For 7 crystals that contain nitrogen we calculated the band gaps with PBE in FLEUR, and the table collects the results. The crystal structures were relaxed beforehand with PBEsol, and these calculations start from those structures. Keep in mind that the mean atomic mass comes from the formula, not from the calculations.

| crystal | structure | band gap (eV) | mean atomic mass (u) |
|---|---|---|---|
| Sc2GaInN4 | Pmm2 | 1.6 | 41.31 |
| AlSbN2 | Pmc2_1 | 1.0 | 44.19 |
| LaN | rock salt | 0.0 | 76.46 |
| Sc3In2N5 | R-3m | 0.7 | 43.45 |
| YAlN2 | R3m | 1.9 | 35.98 |
| Nb7MoN8 | P2/m | 0.0 | 53.65 |
| Hf2W3N5 | R-3m | 0.0 | 97.85 |

As a rough pattern, crystals with a higher mean atomic mass tend to have a smaller band gap, though not every pair follows it. AlSbN2 and Sc3In2N5 go against the trend. AlSbN2 has the higher mean atomic mass of the two (44.19 u versus 43.45 u), but its band gap of 1.0 eV is larger than the 0.7 eV we get for Sc3In2N5.